### Results for crystals of space group Cm that contain nitrogen: density, Poisson's ratio and mean nearest-neighbour distance

The table lists the density, Poisson's ratio and mean nearest-neighbour distance of 12 crystals of space group Cm that contain nitrogen, calculated with SevenNet-0 in SevenNet.

```
crystal       density (g/cm³)  Poisson's ratio  mean nearest-neighbour distance (Å)
HfSiN2O                   5.8           0.2652                                 1.77
Al3GaIn2P3N3              4.2           0.3416                                 2.08
TaW2CN2                  15.3           0.3447                                 2.18
Hf8C3N3                  12.9           0.3148                                 2.25
TiSiN2O                   3.0           0.2930                                 1.73
ZrSiN2O                   3.7           0.2721                                 1.78
NbW2CN2                  12.9           0.3391                                 2.18
YAl2Ga2InN6               5.1           0.3188                                 1.97
Hf3Nb3CrN7               10.2           0.3767                                 2.13
YAlInN3                   5.1           0.3343                                 2.04
AlGa9In2N12               5.9           0.2950                                 1.96
HfTiN2                    9.8           0.3288                                 2.17
```

The extremes of Poisson's ratio are 0.3767 for Hf3Nb3CrN7 and 0.2652 for HfSiN2O. Most crystals with a higher Poisson's ratio also show a larger mean nearest-neighbour distance.

The tendency does not hold for Al3GaIn2P3N3 and Hf8C3N3. Although Al3GaIn2P3N3 has the higher Poisson's ratio, 0.3416 against 0.3148, its mean nearest-neighbour distance of 2.08 Å is smaller than the 2.25 Å of Hf8C3N3. The Poisson's ratio decreases steadily down the group in the series TiSiN2O 0.2930, ZrSiN2O 0.2721, HfSiN2O 0.2652.